# Computed defect formation energy, outward shift of the neighbours and maximum shift of a host atom for a set of point defects in crystals that contain molybdenum

Using Quantum ESPRESSO with PBE, I calculated the defect formation energy, outward shift of the neighbours and maximum shift of a host atom of 13 point defects in crystals that contain molybdenum, and these are the values.

<table>
<tr><th>crystal</th><th>crystal structure</th><th>defect</th><th>defect formation energy (eV)</th><th>mean outward shift of neighbours (Å)</th><th>max. shift of a host atom (Å)</th></tr>
<tr><td>WMo3N4</td><td>P-6m2</td><td>N vacancy (next to 6 Mo), cell of 31 atoms</td><td>1.31</td><td>−0.008</td><td>0.07</td></tr>
<tr><td>TaWMoN3</td><td>P3m1</td><td>Ta vacancy, cell of 23 atoms</td><td>0.63</td><td>0.077</td><td>0.10</td></tr>
<tr><td>W2MoS6</td><td>–</td><td>W vacancy (site 1 of 2), sheet, cell of 26 atoms</td><td>6.72</td><td>0.019</td><td>0.09</td></tr>
<tr><td>NbMoCN</td><td>P3m1</td><td>Nb-on-Mo antisite, cell of 36 atoms</td><td>−0.68</td><td>0.016</td><td>0.03</td></tr>
<tr><td>Li2ZrMoO6</td><td>R3</td><td>Mo-on-Zr antisite, cell of 40 atoms</td><td>4.63</td><td>−0.132</td><td>0.15</td></tr>
<tr><td>W2MoSi6</td><td>Fmmm</td><td>Si vacancy (next to 3 Mo, 5 Si and 2 W), cell of 26 atoms</td><td>2.65</td><td>−0.002</td><td>0.12</td></tr>
<tr><td>W3MoSi8</td><td>Pmmm</td><td>W vacancy (site 1 of 2), cell of 23 atoms</td><td>3.18</td><td>−0.060</td><td>0.08</td></tr>
<tr><td>MoS2</td><td>–</td><td>S-on-Mo antisite, sheet, cell of 36 atoms</td><td>4.03</td><td>0.042</td><td>0.08</td></tr>
<tr><td>TiNb2MoN4</td><td>P3m1</td><td>Nb-on-Mo antisite, cell of 32 atoms</td><td>−1.59</td><td>0.010</td><td>0.02</td></tr>
<tr><td>WMoO6</td><td>P4mm</td><td>Mo vacancy, cell of 31 atoms</td><td>15.56</td><td>−0.395</td><td>1.72</td></tr>
<tr><td>WMo</td><td>P4/mmm</td><td>Mo-on-W antisite, +0.75% biaxial strain in the (001) plane, cell of 32 atoms</td><td>0.06</td><td>−0.002</td><td>0.00</td></tr>
<tr><td>Ta2Mo2CN3</td><td>P3m1</td><td>Mo-on-Ta antisite (next to 6 N), cell of 32 atoms</td><td>0.98</td><td>−0.007</td><td>0.08</td></tr>
<tr><td>WMoN2</td><td>P3m1</td><td>N vacancy (site 2 of 4), cell of 31 atoms</td><td>1.10</td><td>−0.020</td><td>0.08</td></tr>
</table>

The Mo vacancy in WMoO6 has the highest defect formation energy in the table (15.56 eV), and the Nb-on-Mo antisite in TiNb2MoN4 has the lowest defect formation energy (−1.59 eV). Most crystals with a higher defect formation energy also have a larger maximum shift of a host atom. One exception is the W vacancy in W3MoSi8: its defect formation energy is higher than that of the Ta vacancy in TaWMoN3 (3.18 eV against 0.63 eV), yet its maximum shift of a host atom is smaller (0.08 Å against 0.10 Å). For the 6 crystals that contain nitrogen, the defect formation energy averages 0.29 eV, while the others average 5.26 eV.